Computed density of states near the Fermi level and formation energy for a set of crystals of space group Pmm2

Listed: density of states near the Fermi level and formation energy of 12 crystals of space group Pmm2. All values were calculated with PBEsol in GPAW. These results do not establish that every crystal listed can be made. Some have been described only on paper.

| crystal | DOS within 0.2 eV of the Fermi level (states/eV per atom) | formation energy (eV/atom) |
|---|---|---|
| SiGe2Pb | 0.08 | 0.23 |
| AlAg6Sb | 0.25 | −0.02 |
| AlCd3Pt3As | 0.28 | −0.34 |
| CuAu2Sn | 0.29 | −0.05 |
| Cd3Ag3Sn2 | 0.32 | 0.02 |
| In2CuPd3Sn2 | 0.36 | −0.24 |
| Ga2In2Te3Se | 0.40 | −0.28 |
| In3Ni3Sn2 | 0.44 | 0.03 |
| Zr2TiWSi4 | 0.46 | −0.48 |
| TiNbAl2Cu4 | 0.73 | −0.14 |
| Sc2TaNbAg4 | 1.14 | 0.10 |
| NiPd2Rh | 1.70 | 0.08 |

The density of states near the Fermi level does not follow the formation energy in any clear way here. Of all entries, the formation energy is highest for SiGe2Pb, at 0.23 eV/atom, and lowest for Zr2TiWSi4, at −0.48 eV/atom.